Calculated values of the minimum optical phonon frequency and minimum direct gap follow for 7 crystals of space group C2/m that contain sulfur. The method is r2SCAN, and the program is the unnamed code.

```
crystal  min. optical phonon at Γ (cm⁻¹)  minimum direct gap (eV)
Mg5SeS4                              114                    3.220
Mg5CdS6                              103                    2.669
Ba5SeS4                               60                    2.632
Sc2S3                                 83                    1.656
In2S3                                −58                    0.950
Pb5SeS4                               29                    0.688
SnPb3S4                              −48                    0.344
```

In the table, Mg5SeS4 has the highest minimum optical phonon frequency, at 114 cm⁻¹, and In2S3 has the lowest minimum optical phonon frequency, at −58 cm⁻¹. The minimum optical phonon frequency and the minimum direct gap tend to rise together. Compare Sc2S3 with Ba5SeS4: the minimum optical phonon frequency is 83 cm⁻¹ and 60 cm⁻¹, so Sc2S3 has the higher minimum optical phonon frequency. The minimum direct gap of Sc2S3 (1.656 eV) is nevertheless smaller than that of Ba5SeS4 (2.632 eV).

A negative entry in the phonon table denotes an imaginary frequency. Its presence shows that the structure is not stable in this form.